This table holds minimum direct gap and Young's modulus for 8 crystals that contain sulfur. The calculations used PBE+D3(BJ) as implemented in CP2K.

| crystal | minimum direct gap (eV) | Young's modulus (GPa) |
|---|---|---|
| Zn4TeS3 (Cm) | 0.840 | 66 |
| Cd2SeS (R3m) | 0.668 | 41 |
| CdHgS2 (P-4m2) | 0.266 | 40 |
| Mg2SeS (R3m) | 2.533 | 43 |
| Cd4TeSeS2 (Pm) | 0.262 | 37 |
| Bi2SO2 (I4/mmm) | 1.515 | 62 |
| Li3SI (R3) | 3.664 | 37 |
| AlInS3 (P6_3/mmc) | 1.134 | 87 |

- In this set, the minimum direct gap does not follow the Young's modulus in any clear way.
- The largest minimum direct gap is found for Li3SI (3.664 eV), the smallest minimum direct gap for Cd4TeSeS2 (0.262 eV).
- Of the crystals, 3 contain cadmium. Their mean minimum direct gap is 0.399 eV, against 1.937 eV for the others.